This table covers 7 films that contain zirconium. It shows the density of states near the Fermi level and surface energy of each. The values were computed with r2SCAN+D3(BJ), using the unnamed plane-wave code.

| crystal | crystal structure | film | DOS within 0.2 eV of the Fermi level (states/eV per atom) | surface energy (J/m²) |
|---|---|---|---|---|
| Zr4AgAu(110) | P4/mmm | 6.9 Å | 1.4 | 2.1 |
| Zr3Si(100) | P4_2/n | 10.9 Å | 1.0 | 2.3 |
| LiZrTa(10-10) | P6_3/mmc | 16.5 Å | 0.7 | 1.6 |
| Zr3O2(10-11) | R-3c | 6.9 Å | 0.7 | 2.1 |
| ZrAl3(100) | I4/mmm | 4.0 Å | 0.6 | 2.0 |
| ZrTiSi2(010) | Pmn2_1 | 20.1 Å | 0.4 | 2.9 |
| Zr2SiGe(100) | Pmn2_1 | 11.5 Å | 0.4 | 2.0 |

Of all crystals here, ZrTiSi2(010) has the highest surface energy. Its value is 2.9 J/m². The lowest surface energy is that of LiZrTa(10-10), at 1.6 J/m². There is no clear trend of the density of states near the Fermi level with the surface energy in this table. Split the table by whether the crystals contain silicon. The 3 that do have a mean surface energy of 2.4 J/m². The rest have 2.0 J/m².